Effective electron masses for a set of crystals of four elements

The table below lists the effective electron masses of 11 crystals of four elements, calculated with PBE in CP2K 2026.2. The structures used here come from an earlier relaxation with PBEsol, not with the method used for these values. I added the mean atomic mass for comparison. It comes from the formula, not from the calculations.

| crystal | structure | mean atomic mass (u) | electron mass (mₑ) |
|---|---|---|---|
| MgZnCd2Te4 | I-4 | 103.1 | 0.1 |
| LaAl2BiO6 | I-42m | 49.8 | 0.3 |
| RbInBrCl | P4mm | 78.9 | 0.3 |
| CdPbSeS | Pmm2 | 107.7 | 0.4 |
| Y3Al3In2N8 | Cm | 43.1 | 0.5 |
| AlIn2Cu3O6 | P-3m1 | 45.3 | 0.6 |
| ScIn2Cu3O6 | C2/m | 46.8 | 0.6 |
| Ba2SrTi3O9 | Amm2 | 43.3 | 0.6 |
| Ba3HfTi2O9 | Cmm2 | 55.3 | 0.6 |
| SrCa2Ti3O9 | Amm2 | 30.4 | 0.7 |
| MgFePbH6 | F-43m | 32.6 | 0.8 |

MgFePbH6 has the largest effective electron mass in the table, 0.8 mₑ, and MgZnCd2Te4 the smallest, 0.1 mₑ. Crystals with a higher mean atomic mass mostly have a smaller effective electron mass. Compare ScIn2Cu3O6 and Y3Al3In2N8: the mean atomic mass is higher for ScIn2Cu3O6 (46.8 u, against 43.1 u), but the effective electron mass is larger (0.6 mₑ, against 0.5 mₑ). On average, the effective electron mass is 0.6 mₑ for the 3 crystals that contain titanium and 0.5 mₑ for the remaining ones. Calculations of this kind don't show whether all of these crystals can be made, and some of them exist only on paper.